Overview of the calculated band gap, electron affinity and surface energy of films with (11-20) faces that contain tellurium

Listed below are the band gap, electron affinity and surface energy of 11 films with (11-20) faces that contain tellurium, as calculated with PBEsol using the unnamed plane-wave code.

| crystal | crystal structure | film | band gap (eV) | electron affinity (eV) | surface energy (J/m²) |
|---|---|---|---|---|---|
| AlAuTe2(11-20) | P3m1 | 6.6 Å | 0.5 | 4.69 | 0.11 |
| ZnTe(11-20) | P6_422 | 11.4 Å | 0.4 | 4.31 | 0.40 |
| GeSnTe2(11-20) | R3m | 6.4 Å | 0.3 | 4.28 | 0.42 |
| ZnInAsTe(11-20) | R3m | 10.7 Å | 0.8 | 4.21 | 0.45 |
| Cd2TeSe(11-20) | P3m1 | 11.1 Å | 1.3 | 4.18 | 0.24 |
| Hg5Te2Se2S(11-20) | R3m | 4.4 Å | 1.2 | 4.01 | 0.13 |
| Mg2CdHgTe4(11-20) | P3m1 | 11.4 Å | 1.4 | 3.93 | 0.26 |
| GeSnTeSe(11-20) | R3m | 4.2 Å | 0.8 | 3.91 | 0.27 |
| MgZn2Cd2Te5(11-20) | R3m | 8.9 Å | 1.7 | 3.63 | 0.28 |
| Mg2Zn3TeSe4(11-20) | R3m | 4.1 Å | 2.5 | 3.36 | 0.29 |
| Zn5Te4Se(11-20) | R3m | 4.2 Å | 2.4 | 3.03 | 0.27 |

The surface energy ranges from 0.11 J/m² for AlAuTe2(11-20) to 0.45 J/m² for ZnInAsTe(11-20). For the crystals in the table, the band gap gives no clear indication of the surface energy. When the crystals are divided according to whether they contain zinc, the mean surface energy is 0.34 J/m² for the 5 that do and 0.24 J/m² for those that do not.